# Table of minimum direct gap and lattice parameter a for crystals with the fluorite structure

The minimum direct gap and lattice parameter a of 8 crystals with the fluorite structure are collected here. Each value is the result of a calculation with PBE+D3 in CP2K 2026.2.

| crystal | minimum direct gap (eV) | a (Å) |
|---|---|---|
| CaF2 | 7.42 | 5.508 |
| SrF2 | 6.90 | 5.845 |
| MgF2 | 6.89 | 4.982 |
| BaF2 | 6.80 | 6.237 |
| CaCl2 | 4.85 | 6.717 |
| ZnF2 | 4.05 | 5.062 |
| CaBr2 | 3.88 | 7.148 |
| CeO2 | 2.16 | 5.451 |

- Sorted by lattice parameter a, the crystals show no orderly pattern in their minimum direct gaps.
- Replacing one element by the next one down its group gives no steady change in the minimum direct gap: MgF2 6.89 eV, CaF2 7.42 eV, SrF2 6.90 eV, BaF2 6.80 eV.
- At one end of the minimum direct gap column stands CaF2 with 7.42 eV. At the other end stands CeO2 with 2.16 eV.
- The 5 crystals that contain fluorine have a mean minimum direct gap of 6.41 eV. For the others, the mean is 3.63 eV.